## Computed lattice parameter c, density and volume per atom of crystals with the hcp structure

The table lists 7 crystals with the hcp structure with their lattice parameter c, density and volume per atom, calculated with PET-OMAD-S in UPET.

| crystal | c (Å) | density (g/cm³) | volume per atom (Å³) |
|---|---|---|---|
| Fe | 3.843 | 9.45 | 9.81 |
| Cu | 4.130 | 9.31 | 11.33 |
| Cr | 4.397 | 7.52 | 11.48 |
| Au | 4.801 | 19.29 | 16.96 |
| W | 4.907 | 18.97 | 16.09 |
| Ta | 4.908 | 16.56 | 18.15 |
| Tl | 5.591 | 11.90 | 28.51 |

Of all entries, Tl has the largest lattice parameter c (5.591 Å) and Fe has the smallest (3.843 Å). The volume per atom and the lattice parameter c tend to rise together: a larger volume per atom usually means a larger lattice parameter c. Au and W go against this tendency: Au has the larger volume per atom (16.96 Å³ against 16.09 Å³), yet its lattice parameter c, 4.801 Å, is smaller than that of W, 4.907 Å.